### Ionisation energy, electron affinity and band gap of films with (110) faces

The table covers 18 films with (110) faces. Its columns give the ionisation energy, electron affinity and band gap, as calculated with PBE in the unnamed plane-wave code.

| crystal | crystal structure | film | ionisation energy (eV) | electron affinity (eV) | band gap (eV) |
|---|---|---|---|---|---|
| Cs2TlMoF6(110) | Fm-3m | 6.8 Å | 2.93 | 1.772 | 1.159 |
| NbN(110) | I4_1md | 13.4 Å | 2.98 | 2.617 | 0.365 |
| C(110) | diamond | 8.8 Å, H-capped | 3.14 | 1.012 | 2.124 |
| Sc4InN5(110) | I4/mmm | 6.8 Å | 3.83 | 2.794 | 1.034 |
| ZnCdSb4(110) | F222 | 4.6 Å | 4.10 | 3.850 | 0.254 |
| PbSe(110) | rock salt | 11.0 Å | 4.47 | 4.326 | 0.145 |
| Pb2SeS(110) | P4mm | 12.3 Å | 4.52 | 3.311 | 1.207 |
| MgO(110) | rock salt | 7.5 Å | 4.62 | 2.747 | 1.876 |
| GaAs(110) | zinc blende | 4.1 Å | 5.22 | 3.712 | 1.506 |
| In2AsP(110) | I-42d | 4.3 Å | 5.25 | 3.570 | 1.683 |
| HgSe(110) | zinc blende | 4.4 Å | 5.40 | 4.283 | 1.112 |
| MgZnCd2S2O2(110) | Amm2 | 5.2 Å | 5.42 | 4.119 | 1.304 |
| BP(110) | zinc blende | 9.6 Å | 5.58 | 5.086 | 0.496 |
| AlN(110) | zinc blende | 12.4 Å | 5.64 | 2.984 | 2.661 |
| RbKCl2(110) | P4/mmm | 16.4 Å | 6.06 | 1.298 | 4.762 |
| BeS(110) | zinc blende | 5.2 Å | 6.51 | 4.308 | 2.201 |
| SiO2(110) | rutile | 9.0 Å | 7.72 | 4.184 | 3.539 |
| SiGeO4(110) | C222_1 | 5.1 Å | 8.41 | 4.208 | 4.207 |

SiGeO4(110) has the highest ionisation energy in the table (8.41 eV). The lowest belongs to Cs2TlMoF6(110) (2.93 eV). Most crystals with a higher ionisation energy also show a larger band gap. BP(110) and C(110) are an exception. BP(110) has the higher ionisation energy (5.58 eV against 3.14 eV). Yet its band gap is smaller, at 0.496 eV against 2.124 eV. With an ionisation energy of 5.58 eV, BP(110) is close to AlN(110) at 5.64 eV. Yet the band gap of BP(110) is 0.496 eV, against 2.661 eV for AlN(110). The table holds 4 crystals that contain oxygen. The mean ionisation energy is 6.54 eV for these and 4.69 eV for the rest.